Computed gap between filled and empty levels and distance to the site's neighbours of selected tellurium-doped crystals that contain selenium

For 9 tellurium-doped crystals that contain selenium, the gap between filled and empty levels and distance to the site's neighbours given here were calculated with PBE, using VASP 6.6.1.

| crystal | crystal structure | defect | gap between filled and empty levels (eV) | mean distance to neighbours (Å) |
|---|---|---|---|---|
| PbSe | rock salt | Te-doped, cell of 32 atoms | 0.40 | 3.1976 |
| Hf2SnSe3S3 | – | Te-doped, sheet, cell of 27 atoms | 0.27 | 2.9209 |
| Li4PbSe2I2 | P4/mmm | Te-doped, cell of 36 atoms | 0.00 | 2.8541 |
| Zn2HgSeS2 | P3m1 | Te-doped, cell of 36 atoms | 0.00 | 2.8531 |
| GaInSeS | – | Te-doped, sheet, cell of 36 atoms | 1.10 | 2.8061 |
| MgZn4Se4S | R3m | Te-doped, cell of 30 atoms | 1.18 | 2.6837 |
| Zn2CdSe3 | P3m1 | Te-doped, cell of 24 atoms | 0.69 | 2.6420 |
| NbCu3Se4 | P-43m | Te-doped, cell of 32 atoms | 1.30 | 2.6234 |
| Na5H7Se4O18 | P-1 | Te-doped, cell of 34 atoms | 2.51 | 1.8512 |

As a rule, though with some exceptions, the crystals with the larger gaps between filled and empty levels have the smaller distances to the site's neighbours. Te-doped PbSe goes against this trend. Its gap between filled and empty levels is larger than that of Te-doped Zn2HgSeS2, 0.40 eV against 0.00 eV. Yet its distance to the site's neighbours is larger, 3.1976 Å against 2.8531 Å.